# A table of gap between filled and empty levels and maximum atomic spin moment for oxygen-doped crystals

The gap between filled and empty levels and maximum atomic spin moment shown below were not measured but calculated, with HSE06 in VASP 6.6.1, for 6 oxygen-doped crystals. For these calculations we started from crystal structures that had been relaxed with PBEsol.

```
crystal	crystal structure	defect	gap between filled and empty levels (eV)	max. spin moment of an atom (μB)
NiCN2	Cmcm	O-doped, cell of 32 atoms	0.87	1.553
Si2GeN4	P2_1/m	O-doped, cell of 28 atoms	1.41	0.345
CsAs4F13	I-4	O-doped, cell of 36 atoms	2.40	0.277
GaAlP2	P3m1	O-doped, cell of 36 atoms	0.50	0.146
AlAs	wurtzite	O-doped, cell of 48 atoms	0.12	0.043
InAs	wurtzite	O-doped, cell of 36 atoms	0.00	0.041
```

If we sort the table by gap between filled and empty levels, O-doped CsAs4F13 comes out on top with 2.40 eV, and O-doped InAs sits at the bottom with 0.00 eV. The maximum atomic spin moment and the gap between filled and empty levels generally go up together here: where the maximum atomic spin moment is larger, the gap between filled and empty levels is usually larger too. The comparison of O-doped NiCN2 with O-doped CsAs4F13 goes against the trend. Although O-doped NiCN2 has the larger maximum atomic spin moment of the two, 1.553 μB rather than 0.277 μB, its gap between filled and empty levels is smaller: 0.87 eV against 2.40 eV.